# A table of density and lattice parameter a for crystals with the Heusler structure that contain cobalt

Using PBE in Quantum ESPRESSO, we calculated the density and lattice parameter a of 13 crystals with the Heusler structure that contain cobalt, and the results are listed below. The column for mean atomic mass is taken from the formula of each crystal, not from the calculations. Volumes from PBE tend to be a little larger than measured ones, which makes the densities slightly low.

```
crystal  density (g/cm³)  mean atomic mass (u)  a (Å)
Hf2CoPd           12.696                   131  6.489
Co2PtGe           12.292                    96  5.928
CoAg2Bi           10.416                   121  6.756
Al2CoIr            9.906                    76  5.892
Co2PdGe            9.620                    74  5.896
Cr2CoPb            9.511                    93  6.370
Co2NiGe            9.055                    62  5.675
VCo2Sn             8.771                    72  6.024
MnGaCo2            8.654                    61  5.710
FeCoNi2            8.524                    58  5.656
AlCoAg2            8.268                    75  6.235
TiFeCo2            7.432                    55  5.829
TiAlCo2            6.463                    48  5.829
```

The largest lattice parameter a in the table belongs to CoAg2Bi (6.756 Å). The smallest lattice parameter a belongs to FeCoNi2 (5.656 Å). In most cases, the crystals with a higher mean atomic mass also show a larger lattice parameter a. Exceptions exist. For Al2CoIr, the mean atomic mass is 76 u and the lattice parameter a 5.892 Å, for VCo2Sn they are 72 u and 6.024 Å, so the mean atomic mass of Al2CoIr is higher while its lattice parameter a is smaller. The series Co2NiGe 5.675 Å, Co2PdGe 5.896 Å, Co2PtGe 5.928 Å swaps a single element for the next one down the same group, and the lattice parameter a goes up each time.